# A survey of effective hole mass and elastic constant C44 in crystals of three elements

Calculations with PBEsol in VASP 6.6.1 supplied the effective hole mass and elastic constant C44 for the 7 crystals of three elements listed here.

```
crystal,structure,hole mass (mₑ),C44 (GPa)
GePbC2,P-4m2,0.12,116
GaIn2P3,I-4m2,0.14,48
Ga2InP3,I-4m2,0.18,56
Al5AsP4,I-4,0.33,58
ZnCS3,R-3c,0.74,19
BiAsO4,I4_1/a,1.02,45
K4HF3,P4/mmm,1.47,13
```

- The spread in effective hole mass is bounded by GePbC2, at 0.12 mₑ, and K4HF3, at 1.47 mₑ.
- Broadly speaking, elastic constant C44 and effective hole mass move in opposite directions in this table.
- One departure from the rule concerns Al5AsP4 and GaIn2P3. Although Al5AsP4 has the higher elastic constant C44 (58 GPa, compared with 48 GPa), its effective hole mass of 0.33 mₑ is larger than the 0.14 mₑ of GaIn2P3.
- A mean effective hole mass of 0.22 mₑ is found for the 3 entries that contain phosphorus, compared with 0.84 mₑ for the rest.